We calculated the density of states near the Fermi level and volume per atom of 8 crystals that contain tantalum with PBE, using VASP, and the results are given below.

| crystal | DOS within 0.2 eV of the Fermi level (states/eV per atom) | volume per atom (Å³) |
|---|---|---|
| Cs2TaCl6 (Fm-3m) | 1.010 | 33.264 |
| ZrTaSe2 (P-6m2) | 1.012 | 21.820 |
| Ta4Si3 (R3m) | 0.595 | 17.473 |
| Ta2GaC (P6_3/mmc) | 0.397 | 14.423 |
| TaVC2 (R-3m) | 0.418 | 10.180 |
| TaW (P4/mmm) | 0.728 | 17.347 |
| Ta2RuW (P4/mmm) | 0.457 | 16.470 |
| TiTaMo4 (P2/m) | 0.805 | 16.182 |

As a tendency, crystals with a higher density of states near the Fermi level also showed a larger volume per atom. This did not hold for TiTaMo4 and Ta4Si3. TiTaMo4 had a higher density of states near the Fermi level (0.805 states/eV per atom, against 0.595 states/eV per atom for Ta4Si3), and yet its volume per atom was smaller: 16.182 Å³ against 17.473 Å³.

Of all entries, the volume per atom was largest for Cs2TaCl6 (33.264 Å³) and smallest for TaVC2 (10.180 Å³). A close match in density of states near the Fermi level between Cs2TaCl6 and ZrTaSe2, 1.010 states/eV per atom and 1.012 states/eV per atom, did not carry over to the volume per atom, which was 33.264 Å³ and 21.820 Å³.